Below are the formation energy, shear modulus and transverse speed of sound of 21 crystals of space group C2/m. All values were calculated with SevenNet-0 using SevenNet.

| crystal | formation energy (eV/atom) | shear modulus (GPa) | transverse speed of sound (km/s) |
|---|---|---|---|
| Sr2ZrHfO6 | −3.3502 | 82.2 | 3.60 |
| Sr2ZrNbO6 | −3.0044 | 56.6 | 3.23 |
| Al4GeO8 | −2.7360 | 88.2 | 4.78 |
| SiO2 | −2.5860 | 130.3 | 5.78 |
| HfRuPb2O6 | −1.7676 | 59.3 | 2.46 |
| Zn4SiSnO8 | −1.7088 | 55.9 | 3.13 |
| Hf5NbN6 | −1.6670 | 87.0 | 2.61 |
| MgZn2SnO4 | −1.4811 | 29.4 | 2.26 |
| Zr5C2N3 | −1.4184 | 119.9 | 4.18 |
| YSc2AlInN5 | −1.2513 | 92.0 | 4.11 |
| LiInO | −1.1349 | 14.0 | 1.76 |
| Rb2CuAuO2 | −0.9322 | 9.5 | 1.39 |
| MnBiS2Cl | −0.6625 | 16.4 | 1.76 |
| HfTa2W4N7 | −0.6593 | 80.2 | 2.29 |
| Ti3Al2Ga | −0.4868 | 26.1 | 2.38 |
| Al5Ni3Cu2 | −0.4744 | 37.4 | 2.61 |
| Sn2Te2SeS | −0.2480 | 8.0 | 1.21 |
| Fe2PdPt | −0.1182 | 54.8 | 2.11 |
| NiBi2 | −0.0755 | 9.0 | 0.91 |
| Co2NiPt3 | −0.0312 | 71.0 | 2.14 |
| Fe3Ni4 | −0.0052 | 39.4 | 2.13 |

SiO2 comes out on top for shear modulus with 130.3 GPa, while Sn2Te2SeS sits at the bottom with 8.0 GPa. As a rough rule here, the higher the transverse speed of sound, the higher the shear modulus. The trend does not hold for Al5Ni3Cu2 compared with Co2NiPt3. With 2.61 km/s against 2.14 km/s, Al5Ni3Cu2 has the higher transverse speed of sound, but its shear modulus of 37.4 GPa is lower than that of Co2NiPt3, which is 71.0 GPa. With a transverse speed of sound of 2.26 km/s for MgZn2SnO4 and 2.29 km/s for HfTa2W4N7, the two are close, yet the shear modulus is 29.4 GPa for MgZn2SnO4 and 80.2 GPa for HfTa2W4N7.